### Calculated distance to the site's neighbours, density of states near the Fermi level and change in volume per atom of antimony-doped crystals

For 10 antimony-doped crystals, the distance to the site's neighbours, density of states near the Fermi level and change in volume per atom are given in the following table. The values were obtained from calculations with r2SCAN in the unnamed code.

| crystal | crystal structure | defect | mean distance to neighbours (Å) | DOS within 0.4 eV of the Fermi level (states/eV per atom) | change in volume (%) |
|---|---|---|---|---|---|
| Ni3Si | Cu3Au type | Sb-doped, cell of 32 atoms | 2.546 | 0.572 | 2.624 |
| VMoN2 | P-6m2 | Sb-doped, cell of 36 atoms | 2.258 | 0.468 | 3.466 |
| FeCo | CsCl type | Sb-doped, cell of 32 atoms | 2.550 | 0.448 | 2.317 |
| ZrN | rock salt | Sb-doped, cell of 32 atoms | 2.319 | 0.304 | 1.381 |
| NbN | NiAs type | Sb-doped, cell of 36 atoms | 2.378 | 0.222 | 1.786 |
| ThBi | Imma | Sb-doped, cell of 32 atoms | 3.498 | 0.922 | -0.339 |
| Nb | bcc | Sb-doped, cell of 54 atoms | 2.921 | 1.270 | 0.179 |
| W | bcc | Sb-doped, cell of 32 atoms | 2.810 | 0.444 | 0.531 |
| UOs2Si2 | I4/mmm | Sb-doped, cell of 40 atoms | 2.567 | 0.576 | 1.621 |
| Fe3Ge | Cu3Au type | Sb-doped, cell of 32 atoms | 2.658 | 0.452 | 1.801 |

When the crystals are compared in pairs, the one with the larger distance to the site's neighbours usually has the smaller change in volume per atom. Not all crystals follow the trend, as Sb-doped FeCo and Sb-doped ZrN show. The distance to the site's neighbours is larger for Sb-doped FeCo (2.550 Å versus 2.319 Å), but the change in volume per atom of Sb-doped FeCo, 2.317 %, is larger than that of Sb-doped ZrN, 1.381 %. The change in volume per atom ranges from -0.339 % for Sb-doped ThBi to 3.466 % for Sb-doped VMoN2.